### Calculated density and volume per atom of elemental crystals

We calculated the density and volume per atom of 11 elemental crystals. The method was PBE, and the program was VASP. The results are in the table.

| crystal | structure | density (g/cm³) | volume per atom (Å³) |
|---|---|---|---|
| Cd | I4/mmm | 8.0 | 23.36 |
| In | Cmcm | 6.9 | 27.54 |
| In | R32 | 6.3 | 30.17 |
| V | P-3m1 | 6.1 | 13.86 |
| Ga | P1 | 5.7 | 20.34 |
| Ge | Fddd | 5.4 | 22.19 |
| Ge | P42_12 | 4.6 | 26.31 |
| I | P-1 | 3.6 | 59.19 |
| Sc | Fmmm | 3.0 | 25.15 |
| Al | P3_2 | 2.2 | 20.60 |
| Cs | I4/mmm | 1.9 | 117.44 |

No clear pattern connected volume per atom with density among these crystals. Mean atomic mass in u, divided by volume per atom in Å³, gives density. Times 1.6605, it comes out in g/cm³.